The Debye temperature, mean nearest-neighbour distance and formation energy of crystals of space group Pm

For each of 7 crystals of space group Pm, the table gives the Debye temperature, mean nearest-neighbour distance and formation energy as calculated with MACE-MPA-0 in MACE.

| crystal | elastic Debye temperature (K) | mean nearest-neighbour distance (Å) | formation energy (eV/atom) |
|---|---|---|---|
| TiSi2GeO8 | 914.2 | 1.83 | -2.60 |
| HfSiGe2O8 | 676.2 | 1.88 | -2.44 |
| TiAl3N4 | 730.6 | 1.92 | -1.40 |
| CoNiIr2Si4 | 422.9 | 2.35 | -0.61 |
| Ti3Ta2WSi2 | 296.8 | 2.61 | -0.21 |
| In3BiAsP | 164.9 | 2.68 | -0.10 |
| Cd3Ni2AgPtSn3 | 203.5 | 2.69 | -0.13 |

The Debye temperature ranges from 164.9 K for In3BiAsP to 914.2 K for TiSi2GeO8. Crystals with a higher Debye temperature tend to have a lower formation energy. The tendency does not hold for TiAl3N4 and HfSiGe2O8. Here the crystal with the higher Debye temperature, TiAl3N4 (730.6 K against 676.2 K), has the higher formation energy (-1.40 eV/atom against -2.44 eV/atom). The mean Debye temperature is 647.2 K for the 3 crystals that contain titanium and 366.9 K for the remainder.